With PBEsol in the unnamed code, the elastic constant C11, basal-plane product of resistivity and mean free path and transverse speed of sound were calculated for 17 crystals of space group P3m1 that contain nitrogen. The results are listed in the table.

| crystal | C11 (GPa) | basal-plane product of resistivity and mean free path (×10⁻¹⁶ Ω m²) | transverse speed of sound (km/s) |
|---|---|---|---|
| Ta2WCN2 | 675 | 52.37 | 4.093 |
| Ga2InAsN2 | 170 | 41.19 | 2.730 |
| VWCN | 690 | 30.83 | 4.857 |
| TiTaN | 454 | 25.15 | 3.502 |
| NbGaN2 | 284 | 15.73 | 3.075 |
| ZrHfRuN3 | 543 | 13.92 | 3.956 |
| Zr2HfC2N | 497 | 13.29 | 4.575 |
| HfRuN | 318 | 12.64 | 2.331 |
| Ta2Nb2CN | 458 | 12.31 | 3.285 |
| TaMo2CN2 | 642 | 12.00 | 4.422 |
| TaNb2CN2 | 587 | 10.95 | 4.476 |
| TaNbN | 462 | 10.68 | 3.314 |
| Ta2NbCN2 | 609 | 9.69 | 4.143 |
| Hf2TiCN2 | 497 | 8.75 | 4.036 |
| ZrHf2CN2 | 498 | 8.66 | 3.989 |
| TaWMoN3 | 657 | 7.64 | 3.693 |
| ZrNb2CN2 | 515 | 6.91 | 4.644 |

When the crystals are compared, a higher transverse speed of sound is usually matched by a higher elastic constant C11. Against this tendency, the elastic constant C11 of Zr2HfC2N (497 GPa) is lower than that of TaWMoN3 (657 GPa), although Zr2HfC2N has a higher transverse speed of sound (4.575 km/s against 3.693 km/s). Of these crystals, 10 contain carbon. Their mean transverse speed of sound is 4.252 km/s. For the others, it is 3.229 km/s.